**Crystals that contain copper: mean nearest-neighbour distance, density and formation energy**

I calculated the mean nearest-neighbour distance, density and formation energy of 12 crystals that contain copper with vdW-DF3-opt2. The program used was Quantum ESPRESSO. The results are collected in the table.

| crystal | structure | mean nearest-neighbour distance (Å) | density (g/cm³) | formation energy (eV/atom) |
|---|---|---|---|---|
| Cu3Au2Sn | C2 | 2.63 | 12.618 | 0.00 |
| CuAuSn | I4/mmm | 2.69 | 11.489 | -0.09 |
| AlCu5Au2 | I4/mmm | 2.55 | 11.469 | -0.10 |
| AlCu5Hg2 | I4/mmm | 2.57 | 10.895 | 0.02 |
| Cu5Sn | R32 | 2.61 | 9.104 | 0.04 |
| AlCd2Cu5 | I4/mmm | 2.56 | 8.474 | -0.05 |
| In4CuAgAs2Te4 | C222 | 2.64 | 5.736 | -0.19 |
| CuGeAsTe | R3m | 2.45 | 5.630 | 0.01 |
| Cu2GeSe3 | Cm | 2.39 | 5.511 | -0.16 |
| CuGeAsSe | R3m | 2.38 | 5.467 | -0.12 |
| CdCu2SnS4 | I-42m | 2.35 | 4.754 | -0.50 |
| GaCuS2 | I-42d | 2.29 | 4.393 | -0.67 |

In most cases, a higher formation energy goes with a higher density. The trend does not hold for CuGeAsTe and AlCu5Au2. CuGeAsTe has a formation energy of 0.01 eV/atom, while AlCu5Au2 has -0.10 eV/atom. However, CuGeAsTe has a density of 5.630 g/cm³, which is lower than the 11.469 g/cm³ of AlCu5Au2.